Using VASP with PBEsol, the formation energy, density and mean nearest-neighbour distance were calculated for 12 crystals of three elements, and the results are collected in the table below. The column with the mean atomic mass follows from the formula alone and is not a calculated result.

\begin{tabular}{lrrrrr}
\hline
crystal & structure & mean atomic mass (u) & formation energy (eV/atom) & density (g/cm³) & mean nearest-neighbour distance (Å) \\
\hline
LuNbO4 & C2/c & 55.3 & -3.25 & 7.834 & 1.946 \\
Zn3Be2O5 & Imm2 & 29.4 & -1.95 & 5.112 & 1.761 \\
Cs3ScBr6 & Fm-3m & 92.3 & -1.90 & 3.655 & 3.011 \\
HfTi5N6 & P-6m2 & 41.8 & -1.84 & 7.185 & 2.125 \\
Sc3BN4 & P2\_1/m & 25.2 & -1.52 & 3.734 & 1.874 \\
Al4PN3 & R3m & 22.6 & -1.03 & 3.036 & 1.946 \\
Zr2HfC3 & Immm & 66.2 & -0.96 & 8.746 & 2.318 \\
Ni3Si2Ge & Pmm2 & 50.8 & -0.44 & 7.135 & 2.326 \\
AlIn2P3 & Cc & 58.3 & -0.33 & 4.105 & 2.425 \\
MnCr3Ga2 & Amm2 & 58.4 & -0.10 & 8.173 & 2.422 \\
GaW3N & Pm-3m & 127.0 & 0.03 & 15.489 & 2.211 \\
Nb6InPb & Pm-3 & 109.9 & 0.03 & 9.918 & 2.706 \\
\hline
\end{tabular}

When the crystals are compared, those with a higher density usually also show a higher mean atomic mass, though there may be exceptions. An exception is HfTi5N6: its density is higher than that of Cs3ScBr6 (7.185 g/cm³ against 3.655 g/cm³), yet its mean atomic mass is lower (41.8 u against 92.3 u). Each atom in Cs3ScBr6 occupies 41.94 Å³, while in HfTi5N6 it occupies 9.67 Å³. Since density is the mean atomic mass over the volume per atom, this extra space makes Cs3ScBr6 less dense than HfTi5N6, even though its atoms are heavier. GaW3N has the highest density in the table (15.489 g/cm³), while the lowest density belongs to Al4PN3 (3.036 g/cm³).